Density of states near the Fermi level and maximum atomic spin moment of point defects in crystals that contain cobalt

Here are 6 point defects in crystals that contain cobalt together with their density of states near the Fermi level and maximum atomic spin moment. These values are calculated, not measured: the method is PBE, and the program is GPAW 26.7.0 with local orbitals.

```
crystal  crystal structure                      defect  DOS within 0.4 eV of the Fermi level (states/eV per atom)  max. spin moment of an atom (μB)
Fe9Co7               Pm-3m  Zn-doped, cell of 32 atoms                                                      0.711                             2.687
AlFeCo2            Heusler  Ga-doped, cell of 32 atoms                                                      0.432                             2.684
Co                     fcc  Al-doped, cell of 27 atoms                                                      1.145                             1.635
VCo2Sn             Heusler                      25% Al                                                      0.798                             1.430
Co2B                I4/mcm                     12.5% C                                                      1.034                             1.046
CoSe2                 Pa-3                    12.5% Cl                                                      0.641                             0.696
```

If we sort the crystals by density of states near the Fermi level, the maximum atomic spin moment values come out in no recognisable order.